PBEsol calculations with SIESTA were performed for 10 crystals that contain phosphorus, and the resulting formation energy, volume per atom and density are given in the table. Unlike the other quantities, the mean atomic mass is fixed by the chemical formula and requires no calculation.

<table>
<tr><th>crystal</th><th>formation energy (eV/atom)</th><th>volume per atom (Å³)</th><th>mean atomic mass (u)</th><th>density (g/cm³)</th></tr>
<tr><td>Al2SbP (R3m)</td><td>-0.268</td><td>24.9</td><td>51.7</td><td>3.44</td></tr>
<tr><td>FeCuP2O7 (C2)</td><td>-1.773</td><td>10.7</td><td>26.7</td><td>4.12</td></tr>
<tr><td>AlB3Sb2P2 (Amm2)</td><td>0.154</td><td>16.9</td><td>45.6</td><td>4.48</td></tr>
<tr><td>Ga2InAs2P (Imm2)</td><td>-0.294</td><td>24.0</td><td>72.5</td><td>5.02</td></tr>
<tr><td>AlIn5Sb4P2 (P3m1)</td><td>-0.089</td><td>31.0</td><td>95.8</td><td>5.14</td></tr>
<tr><td>AlIn5SbAs4P (Pm)</td><td>-0.203</td><td>28.2</td><td>87.8</td><td>5.16</td></tr>
<tr><td>GaIn3P4 (Pmmm)</td><td>0.169</td><td>20.2</td><td>67.3</td><td>5.52</td></tr>
<tr><td>CrP (Pnma)</td><td>-0.629</td><td>11.8</td><td>41.5</td><td>5.84</td></tr>
<tr><td>In3AuP4 (Pmmm)</td><td>0.225</td><td>20.5</td><td>83.2</td><td>6.74</td></tr>
<tr><td>MnNiP (P-62m)</td><td>-0.631</td><td>11.1</td><td>48.2</td><td>7.24</td></tr>
</table>

In most cases, the mean atomic mass is higher where the volume per atom is larger. This tendency is not followed by Al2SbP and In3AuP4. Although the volume per atom of Al2SbP is larger (24.9 Å³ against 20.5 Å³), its mean atomic mass of 51.7 u is lower than the 83.2 u of In3AuP4. With 31.0 Å³, the volume per atom of AlIn5Sb4P2 is the largest in the set. The smallest volume per atom, 10.7 Å³, is calculated for FeCuP2O7.